The table lists the formation energy, band gap and volume per atom of 11 crystals of space group P-42_1m that contain oxygen. All values were calculated with PBE in CP2K.

| crystal | formation energy (eV/atom) | band gap (eV) | volume per atom (Å³) |
|---|---|---|---|
| NbMoO4 | -2.1843 | 0.00 | 11.645 |
| TaMoO4 | -2.2814 | 0.00 | 11.533 |
| NbWO4 | -2.2299 | 0.00 | 11.665 |
| NbVO4 | -2.5050 | 0.00 | 11.144 |
| TaNbO4 | -2.5732 | 0.00 | 11.840 |
| VGaO4 | -1.9618 | 0.55 | 10.556 |
| VInO4 | -1.7887 | 0.84 | 11.899 |
| VAlO4 | -2.4225 | 0.92 | 9.906 |
| ZrGeO4 | -2.3591 | 2.19 | 11.474 |
| HfTiO4 | -3.2866 | 2.26 | 11.615 |
| ZrHfO4 | -3.4792 | 3.70 | 12.846 |

Across the table, the volume per atom is largest for ZrHfO4 and smallest for VAlO4. The two values are 12.846 Å³ and 9.906 Å³. Within this table, the volume per atom and the formation energy show no evident correlation.

PBE tends to underestimate band gaps relative to measurement.